Formation energy, density, lattice parameter c and mean nearest-neighbour distance for a set of crystals of space group R32 that contain bismuth

Here are the formation energy, density, lattice parameter c and mean nearest-neighbour distance I calculated for 6 crystals of space group R32 that contain bismuth, using PET-OMat-S as implemented in UPET 0.3.1.

\begin{tabular}{lrrrr}
\hline
crystal & formation energy (eV/atom) & density (g/cm³) & c (Å) & mean nearest-neighbour distance (Å) \\
\hline
Ag5Bi & 0.065 & 10.34 & 14.68 & 2.980 \\
Ag3Au2Bi & 0.028 & 12.84 & 14.48 & 2.962 \\
Ag2Au3Bi & 0.018 & 14.10 & 14.49 & 2.933 \\
Au5Bi & 0.029 & 16.61 & 14.52 & 2.931 \\
InAu6Bi5 & -0.074 & 12.53 & 17.02 & 2.900 \\
In5Au6Bi & -0.211 & 11.38 & 16.98 & 2.844 \\
\hline
\end{tabular}

The mean nearest-neighbour distance and the formation energy broadly go together here, so that a larger mean nearest-neighbour distance usually comes with a higher formation energy. Not every pair fits, though. Ag3Au2Bi has a mean nearest-neighbour distance of 2.962 Å and Au5Bi one of 2.931 Å, so Ag3Au2Bi is the one with the larger mean nearest-neighbour distance, and still its formation energy of 0.028 eV/atom is lower than the 0.029 eV/atom of Au5Bi. Of all the crystals in the table, Ag5Bi has the largest mean nearest-neighbour distance, at 2.980 Å, while In5Au6Bi has the smallest, at 2.844 Å.